### Volume per atom, minimum optical phonon frequency and maximum zone-centre phonon frequency without LO shift across a set of crystals of three elements

Using MACE at the MACE-MPA-0 level, we computed the volume per atom, minimum optical phonon frequency and maximum zone-centre phonon frequency without LO shift of 13 crystals of three elements. The table collects these results.

```
crystal,structure,volume per atom (Å³),min. optical phonon at Γ (cm⁻¹),"max. phonon at Γ, no LO shift (cm⁻¹)"
KDyTe2,R-3m,36.185,78,142
Co2NiSn,Heusler,12.885,136,195
Cd7Se5S2,R-3m,22.851,24,220
AlCuAg2,P4/mmm,15.574,81,232
AlPtW6,Pm-3,15.671,77,320
Al5SbAs4,Cm,24.426,71,335
AlBSb2,P-4m2,23.764,81,408
In2CN,R-3m,13.541,46,441
TiMoN,I4_1md,12.153,126,528
YSc2N3,Cmcm,12.719,92,578
LuGaO3,R3,12.146,97,621
WSnO5,I4mm,19.376,-154,929
TaVH,Cm,11.464,171,1345
```

The volume per atom is largest for KDyTe2, at 36.185 Å³, and smallest for TaVH, at 11.464 Å³. Compare the minimum optical phonon frequency with the volume per atom: where the first is higher, the second is usually smaller. The tendency does not hold for AlBSb2 and In2CN. The minimum optical phonon frequency of AlBSb2 is higher, 81 cm⁻¹ against 46 cm⁻¹, but its volume per atom, 23.764 Å³, is larger than that of In2CN, 13.541 Å³. If we take only the 3 crystals that contain nitrogen, we find a mean volume per atom of 12.804 Å³, compared with 19.434 Å³ for all others. KDyTe2 (78 cm⁻¹) and AlPtW6 (77 cm⁻¹) are close in minimum optical phonon frequency, yet they stand well apart in volume per atom, at 36.185 Å³ and 15.671 Å³.

Before using a structure, check its phonon table. Any negative frequency there is an imaginary frequency, so the structure would not be stable in the form shown.